Crystals with the zinc-blende structure compared by band gaps

For 10 crystals with the zinc-blende structure, the band gaps were calculated with PBE, using Elk. The results are collected in the table that follows. All structures entered the calculations already relaxed, the relaxation having been done with PBEsol. Unlike the other columns, the mean atomic mass was not calculated but derived from each formula.

| crystal | band gap (eV) | mean atomic mass (u) |
|---|---|---|
| SiGe | 0.578 | 50.4 |
| BSb | 0.731 | 66.3 |
| InN | 0.000 | 64.4 |
| BAs | 1.181 | 42.9 |
| InSb | 0.000 | 118.3 |
| GePb | 0.000 | 139.9 |
| BN | 4.479 | 12.4 |
| PdSi | 0.000 | 67.3 |
| BP | 1.228 | 20.9 |
| CuO | 0.000 | 39.8 |

The table points to an inverse tendency: the band gap mostly declines as the mean atomic mass grows. One departure from the rule concerns BSb and CuO. Although BSb has the higher mean atomic mass (66.3 u, compared with 39.8 u), its band gap of 0.731 eV is larger than the 0.000 eV of CuO. Separating out the 4 crystals that contain boron gives an average band gap of 1.905 eV for this group and 0.096 eV for all others. The band gap decreases without interruption in the series BN 4.479 eV, BP 1.228 eV, BAs 1.181 eV, BSb 0.731 eV, in which one element descends through its group.